## Calculated density of states near the Fermi level and maximum atomic spin moment of point defects in crystals that contain manganese

Calculations with PBE in SIESTA gave the density of states near the Fermi level and maximum atomic spin moment of 10 point defects in crystals that contain manganese. The table shows the results.

\begin{tabular}{lrrrr}
\hline
crystal & crystal structure & defect & DOS within 0.4 eV of the Fermi level (states/eV per atom) & max. spin moment of an atom (μB) \\
\hline
MnCoSb4 & P2/m & Fe-doped, cell of 24 atoms & 0.5 & 2.5 \\
MnTe2 & Pa-3 & 6.25\% Bi & 0.6 & 3.8 \\
MnCu2SnS4 & I-42m & 12.5\% Br & 0.2 & 4.2 \\
CaMnSi & P4/nmm & 12.5\% Fe & 0.7 & 2.3 \\
Mn2NF & R-3m & Cl-doped, cell of 28 atoms & 0.6 & 3.9 \\
MnNiGe & P6\_3/mmc & 16.7\% Al, −2\% biaxial strain in the (0001) plane & 0.7 & 2.9 \\
KMnP & P4/nmm & 12.5\% Rb, −1.5\% biaxial strain in the (001) plane & 0.7 & 1.9 \\
MnZn5O6 & P3m1 & 20\% Ga & 0.1 & 4.6 \\
Mn2CoCuSb2 & R3m & Mn vacancy (4-fold site), cell of 23 atoms & 0.4 & 3.9 \\
MnIn2FeO6 & P-6m2 & 25\% Sn & 0.2 & 3.9 \\
\hline
\end{tabular}

There is an inverse trend between the density of states near the Fermi level and the maximum atomic spin moment. Crystals with a higher density of states near the Fermi level mostly show a smaller maximum atomic spin moment. An exception is MnTe2 with 6.25% Bi. Its density of states near the Fermi level of 0.6 states/eV per atom is higher than the 0.5 states/eV per atom of Fe-doped MnCoSb4. Its maximum atomic spin moment of 3.8 μB is larger than the 2.5 μB of Fe-doped MnCoSb4. The maximum atomic spin moment is largest for MnZn5O6 with 20% Ga, at 4.6 μB. It is smallest for KMnP with 12.5% Rb, at 1.9 μB.